# Calculated density of states near the Fermi level and work function of films that contain carbon

For this report, the density of states near the Fermi level and work function of 10 films that contain carbon were calculated with r2SCAN+SOC using the unnamed plane-wave code, and the results are collected in the following table. The geometries were not relaxed as part of these calculations, but had been relaxed beforehand with PBEsol.

| crystal | crystal structure | film | DOS within 0.2 eV of the Fermi level (states/eV per atom) | work function (eV) |
|---|---|---|---|---|
| Ta7Ge2C5(11-20) | – | 11 Å, Ge at the surface | 0.67 | 4.887 |
| TaNbC2(10-10) | P-3m1 | 8.1 Å | 0.33 | 4.600 |
| Ta7P2C5(11-20) | – | 11 Å, P at the surface | 0.66 | 4.392 |
| Zr3Nb2C5(110) | – | 8 Å, Nb at the surface | 0.38 | 4.200 |
| TaC(11-20) | – | 11 Å, C at the surface | 0.52 | 4.127 |
| Ta2C(11-20) | R-3m | 7.7 Å | 0.75 | 3.841 |
| Zr3Hf2C5(110) | – | 8 Å, Hf at the surface | 0.41 | 3.717 |
| Hf2CN(10-10) | P-3m1 | 5.5 Å | 0.69 | 3.554 |
| GePb2C(11-20) | R3m | 6.1 Å | 0.34 | 3.448 |
| HfTiCN(11-20) | R3m | 7.8 Å | 0.27 | 3.223 |

Comparing the density of states near the Fermi level with the work function, no clear relation between the two can be seen for these crystals. At 0.75 states/eV per atom, the density of states near the Fermi level of Ta2C(11-20) is the highest in the table, whereas HfTiCN(11-20) has the lowest density of states near the Fermi level, with 0.27 states/eV per atom. The mean density of states near the Fermi level of the other crystals is 0.42 states/eV per atom, while the 5 that contain tantalum reach a mean of 0.59 states/eV per atom.